### Mean nearest-neighbour distance and formation energy: values for crystals of four elements

Calculations with PBEsol in SIESTA supplied the mean nearest-neighbour distance and formation energy shown below for 12 crystals of four elements. The column of mean atomic mass is fixed by the formula of each crystal and is not a computed result.

| crystal | structure | mean nearest-neighbour distance (Å) | formation energy (eV/atom) | mean atomic mass (u) |
|---|---|---|---|---|
| TiVCo2Si2 | P2_1/m | 2.34 | −0.78 | 45 |
| Pb4Bi2PN | Amm2 | 2.80 | 0.22 | 161 |
| BaSrRu2O6 | Amm2 | 2.11 | −1.94 | 52 |
| K2NaNb3Se9 | P3m1 | 2.63 | −0.79 | 73 |
| Ga2InSbP2 | Imm2 | 2.45 | −0.20 | 73 |
| In2H2Cl3F | Fmmm | 2.16 | −0.85 | 45 |
| Ba2CaMoO6 | Fm-3m | 2.16 | −3.00 | 51 |
| RuPbSO2 | P4/mmm | 2.22 | −0.70 | 74 |
| CaSn2PbO6 | P4/mmm | 2.20 | −1.74 | 58 |
| ZrTi2VSi4 | Pmm2 | 2.56 | −0.54 | 44 |
| Hg4TeSeS2 | R3m | 2.61 | −0.24 | 134 |
| Sr2SnPbO6 | Fm-3m | 2.23 | −1.95 | 60 |

A higher formation energy generally goes with a larger mean nearest-neighbour distance in this table, with some exceptions. The tendency does not hold for Ga2InSbP2 and K2NaNb3Se9. With a formation energy of −0.20 eV/atom, Ga2InSbP2 exceeds K2NaNb3Se9 (−0.79 eV/atom), while its mean nearest-neighbour distance of 2.45 Å is smaller than the 2.63 Å of K2NaNb3Se9. The mean nearest-neighbour distance is largest for Pb4Bi2PN and smallest for BaSrRu2O6, the two values being 2.80 Å and 2.11 Å.